Exercise: volume per atom, shear modulus and Debye temperature for a set of crystals of space group C2

Using MACE with MACE-MPA-0+D3(BJ), the volume per atom, shear modulus and Debye temperature were calculated for each of 19 crystals of space group C2, and the table records the results.

| crystal | volume per atom (Å³) | shear modulus (GPa) | elastic Debye temperature (K) |
|---|---|---|---|
| LuInSi2O7 | 12.367 | 65.70 | 493.6 |
| Al2Ag2SeS3 | 21.704 | 13.76 | 217.2 |
| Al3AsP2O12 | 13.294 | 30.25 | 449.7 |
| Y2TaNbO8 | 12.499 | 68.31 | 467.7 |
| Si2GePbO8 | 14.941 | 16.73 | 261.9 |
| La4SeSO12 | 13.999 | 40.43 | 370.9 |
| Hf3Si3N8 | 11.535 | 53.29 | 394.9 |
| MgHfIn6O12 | 15.102 | 16.65 | 228.5 |
| LuYSi2O7 | 12.837 | 63.53 | 502.7 |
| Ge3SnO7 | 12.354 | 46.33 | 419.2 |
| Na2BiSbO4 | 15.071 | 27.39 | 284.6 |
| LiCuAg6O4 | 14.078 | 20.13 | 225.8 |
| MgSc3HfIn3O12 | 14.530 | 27.03 | 320.5 |
| LaAlSi2O7 | 11.603 | 71.53 | 595.1 |
| MgSc4HfIn2O12 | 14.158 | 23.72 | 312.4 |
| LaLuTa2O8 | 12.737 | 66.77 | 394.3 |
| Na3LiNb4O12 | 13.657 | 24.33 | 350.0 |
| In2CdSe2S2 | 27.053 | 15.89 | 198.6 |
| CdGe2SnO7 | 13.134 | 42.17 | 388.8 |

At one end of the range stood LaAlSi2O7, with a Debye temperature of 595.1 K, the highest Debye temperature in the table. At the other end stood In2CdSe2S2, with 198.6 K. Crystals with a higher shear modulus mostly had a higher Debye temperature as well, though the tendency was not strict. This did not hold for LaLuTa2O8 and Al3AsP2O12. Although the shear modulus was higher for LaLuTa2O8 (66.77 GPa) than for Al3AsP2O12 (30.25 GPa), the Debye temperature of LaLuTa2O8 (394.3 K) was lower than that of Al3AsP2O12 (449.7 K). We also recorded an exception for Y2TaNbO8 against LuYSi2O7. With shear modulus values of 68.31 GPa and 63.53 GPa, Y2TaNbO8 was the one with the higher shear modulus, but its Debye temperature (467.7 K) was lower than that of LuYSi2O7 (502.7 K). We split the table into the 3 crystals that contain lutetium and the others. The mean Debye temperature was 463.5 K for the first group and 342.9 K for the second.